Calculated bulk modulus and mean nearest-neighbour distance of crystals that contain gallium

This table holds the bulk modulus and mean nearest-neighbour distance for 20 crystals that contain gallium. None of it is measured: the numbers were computed with MACE-MPA-0+D3(BJ), using MACE 0.3.16.

| crystal | bulk modulus (GPa) | mean nearest-neighbour distance (Å) |
|---|---|---|
| Al2Ga2InSb5 (R3m) | 53.4 | 2.668 |
| GaTlTeSe (R3m) | 27.6 | 2.656 |
| GaIn4As5 (R3m) | 57.7 | 2.595 |
| GaIn3As3P (Amm2) | 60.2 | 2.546 |
| Ga2TeSe (R3m) | 32.1 | 2.499 |
| Ga7InSe8 (P3m1) | 33.4 | 2.480 |
| AlGaIn2Se2S2 (Pm) | 30.6 | 2.476 |
| LiGaSe2 (I-42d) | 41.3 | 2.444 |
| Ga2Se5 (C2/m) | 21.9 | 2.437 |
| Ga4InAs2P3 (R3m) | 76.0 | 2.413 |
| Al3Ga2As3P2 (R3m) | 87.0 | 2.404 |
| Al2GaAsP2 (Imm2) | 93.3 | 2.370 |
| Al6GaP7 (R3m) | 98.9 | 2.355 |
| Sc4GaN5 (R-3m) | 218.0 | 2.199 |
| MgGa2In2CdO8 (Pm) | 144.9 | 2.019 |
| Zn2Ga2CdO6 (R3m) | 146.4 | 1.996 |
| AlGaIn2O6 (P-3m1) | 175.5 | 1.970 |
| Al2GaInN4 (P-4m2) | 178.8 | 1.937 |
| Al2GaInO6 (P-3m1) | 196.6 | 1.920 |
| AlGa2N3 (P3m1) | 171.6 | 1.916 |

- The largest mean nearest-neighbour distance belongs to Al2Ga2InSb5, with 2.668 Å, and the smallest mean nearest-neighbour distance to AlGa2N3, with 1.916 Å.
- On the whole, the mean nearest-neighbour distance goes down as the bulk modulus goes up. Expect some exceptions.
- Take Al2Ga2InSb5 (bulk modulus 53.4 GPa, mean nearest-neighbour distance 2.668 Å) and Ga2Se5 (bulk modulus 21.9 GPa, mean nearest-neighbour distance 2.437 Å). The first has the higher bulk modulus, but its mean nearest-neighbour distance is larger, which goes against the trend.